Calculated values (PBEsol, VASP 6.6.1) of the static permittivity and minimum direct gap for 13 crystals of space group Pm-3m follow.

```
crystal   static relative permittivity  minimum direct gap (eV)
SrCd3F8                            8.2                     3.45
Sr3PCl3                           10.1                     1.47
Sr3AsCl3                          10.4                     1.48
Ca3PCl3                           10.5                     1.66
Sr4SeS3                           11.8                     2.20
Sr3CaSe4                          12.8                     1.99
Sr4Te3Se                          13.3                     1.64
Mg3PCl3                           14.3                     2.32
Ba4Te3Se                          15.3                     1.52
Mg4Se3S                           19.0                     1.89
Ca3SbCl3                          19.1                     1.65
ScAl3N4                           33.8                     1.94
Al3InN4                           45.0                     3.24
```

No clear link between static permittivity and minimum direct gap appears here. The highest static permittivity in the table belongs to Al3InN4 (45.0), the lowest to SrCd3F8 (8.2).